### Crystals of two elements: Fermi velocity, volume per atom and density of states near the Fermi level

This brief covers 13 crystals of two elements. The Fermi velocity, volume per atom and density of states near the Fermi level in the table come from my PBEsol calculations in VASP 6.6.1.

```
crystal,mean Fermi velocity (×10⁵ m/s),volume per atom (Å³),DOS within 0.2 eV of the Fermi level (states/eV per atom)
RbSe2 (I4/mmm),2.9,32.714,0.999
Ce3Tl (Cu3Au type),1.3,26.123,3.320
BiP (WC type),8.3,24.149,0.475
CdHg (WC type),12.2,22.169,0.314
HfNb (P2_1/m),3.0,19.334,1.341
HfTi (CsCl type),3.1,18.786,2.120
FeAs (zinc blende),3.4,17.312,0.840
ReMo3 (P4/mmm),5.4,15.168,0.826
PtRu (CsCl type),4.0,14.510,1.425
CrRe2 (P-3m1),4.4,13.704,1.031
NiAu (C2/m),2.3,13.672,1.192
NiSi2 (I4/mmm),6.3,12.460,0.540
PtH (rock salt),7.4,8.912,0.263
```

I see a tendency for a higher density of states near the Fermi level to go with a lower Fermi velocity. It is not without exceptions. I note an exception in PtRu and RbSe2. The density of states near the Fermi level is 1.425 states/eV per atom for PtRu and 0.999 states/eV per atom for RbSe2, and the Fermi velocity is 4.0 ×10⁵ m/s and 2.9 ×10⁵ m/s, so the Fermi velocity of PtRu is higher. The tendency also fails for HfTi and NiAu. I get 2.120 states/eV per atom and 1.192 states/eV per atom for the density of states near the Fermi level, so HfTi has the higher density of states near the Fermi level, but I get 3.1 ×10⁵ m/s and 2.3 ×10⁵ m/s for the Fermi velocity, so its Fermi velocity is higher. The Fermi velocity is highest for CdHg and lowest for Ce3Tl, at 12.2 ×10⁵ m/s and 1.3 ×10⁵ m/s respectively.